## Point defects in crystals that contain zinc: gap between filled and empty levels, change in volume per atom and maximum atomic spin moment

9 point defects in crystals that contain zinc listed. Their gap between filled and empty levels, change in volume per atom and maximum atomic spin moment were calculated with HSE06, run in the unnamed code.

| crystal | crystal structure | defect | gap between filled and empty levels (eV) | change in volume (%) | max. spin moment of an atom (μB) |
|---|---|---|---|---|---|
| Zn2PN3 | Cmc2_1 | Se-doped, cell of 36 atoms | 1.1 | 4.7 | 0.1 |
| ZnSiN2 | Pna2_1 | Sb-doped, cell of 32 atoms | 0.9 | 4.0 | 0.2 |
| ZnCu2GeS4 | I-42m | 5% Cl | 1.0 | 1.4 | 0.2 |
| TiZnO3 | R3c | P-doped, cell of 40 atoms | 1.8 | 4.7 | 0.4 |
| ZnWO4 | P2/c | Ag-doped, cell of 24 atoms | 1.6 | 4.5 | 0.6 |
| ZnTe | zinc blende | Zr-doped, cell of 32 atoms | 0.8 | 1.9 | 1.2 |
| ZnS | wurtzite | Rh-doped, cell of 36 atoms | 2.1 | 0.4 | 1.9 |
| Cu2ZnSnS4 | I-4 | Mn-doped, cell of 32 atoms | 1.4 | 0.8 | 4.4 |
| ZnSe | wurtzite | Mn-doped, cell of 36 atoms | 2.3 | 0.7 | 4.5 |

Average change in volume per atom: 0.9 % over the 3 crystals that contain sulfur, 3.4 % over all others. Trend: larger maximum atomic spin moment, smaller change in volume per atom. It holds for most rows, not all. Ag-doped ZnWO4 and ZnCu2GeS4 with 5% Cl go against this. Maximum atomic spin moment: 0.6 μB for Ag-doped ZnWO4, 0.2 μB for ZnCu2GeS4 with 5% Cl. Change in volume per atom: 4.5 % for Ag-doped ZnWO4, 1.4 % for ZnCu2GeS4 with 5% Cl. So Ag-doped ZnWO4 has the larger maximum atomic spin moment but the larger change in volume per atom.